**Point defects in crystals that contain tantalum and their calculated outward shift of the neighbours, defect formation energy and maximum shift of a host atom**

Using Quantum ESPRESSO at the PBE level, the outward shift of the neighbours, defect formation energy and maximum shift of a host atom were computed for 7 point defects in crystals that contain tantalum, and the table below reports them.

```
crystal,crystal structure,defect,mean outward shift of neighbours (Å),defect formation energy (eV),max. shift of a host atom (Å)
Na2TaZnO4,P-6m2,"Ta vacancy, cell of 31 atoms",0.738,3.16,1.55
KTaO3,cubic perovskite,"Ta vacancy, cell of 34 atoms",0.149,17.78,0.19
Ta4C3,R3m,"C vacancy (site 1 of 3), cell of 27 atoms",0.018,1.97,0.05
HfTa3C4,Pm-3m,"Hf-on-Ta antisite, cell of 32 atoms",0.027,-0.83,0.03
TiTa3C4,Pm-3m,"Ti-on-Ta antisite, cell of 32 atoms",-0.013,-0.72,0.02
Ta7Nb,Im-3m,"Ta-on-Nb antisite, cell of 32 atoms",0.009,0.03,0.02
Ta2NbN3,P-6,"Ta-on-Nb antisite, cell of 36 atoms",-0.011,-0.01,0.01
```

Comparing the columns shows that a higher defect formation energy mostly accompanies a larger maximum shift of a host atom, even if the pattern has exceptions. A counterexample appears with the Hf-on-Ta antisite in HfTa3C4 and the Ta-on-Nb antisite in Ta2NbN3: with 0.03 Å against 0.01 Å, the Hf-on-Ta antisite in HfTa3C4 has the larger maximum shift of a host atom, and still its defect formation energy is lower, at -0.83 eV compared with -0.01 eV. Looking at the defect formation energy column, the Ta vacancy in KTaO3 stands at the top with 17.78 eV, whereas the Hf-on-Ta antisite in HfTa3C4, at -0.83 eV, has the lowest defect formation energy of the table. Here the defects carry no charge, and their energies are stated relative to exchanging atoms with the pure elements.